This table covers 8 crystals of space group Imm2. It shows the Debye temperature, shear modulus and minimum direct gap of each. The values were computed with PBE, using VASP.

| crystal | elastic Debye temperature (K) | shear modulus (GPa) | minimum direct gap (eV) |
|---|---|---|---|
| Cd3Te2Se | 164.00 | 13.81 | 0.4 |
| Zn3Te2Se | 231.53 | 23.68 | 0.9 |
| MgZn2TeS2 | 274.07 | 22.44 | 1.2 |
| Mg3Se2S | 280.75 | 17.43 | 2.7 |
| Al5SbAs3P | 376.81 | 38.18 | 1.1 |
| Al3As2P | 424.23 | 42.19 | 1.6 |
| Al2Ga3AsP4 | 433.07 | 47.54 | 1.4 |
| Si2N2O | 815.59 | 88.59 | 4.7 |

The Debye temperature mostly grows with the minimum direct gap. A few crystals may break this pattern. Mg3Se2S and Al2Ga3AsP4 go against this tendency. Mg3Se2S has the larger minimum direct gap, 2.7 eV against 1.4 eV. Yet its Debye temperature is lower, 280.75 K against 433.07 K. Of all crystals here, Si2N2O has the largest minimum direct gap. Its value is 4.7 eV. The smallest minimum direct gap is that of Cd3Te2Se, at 0.4 eV. The mean minimum direct gap is 0.8 eV for the 3 crystals that contain tellurium. It is 2.3 eV for the others.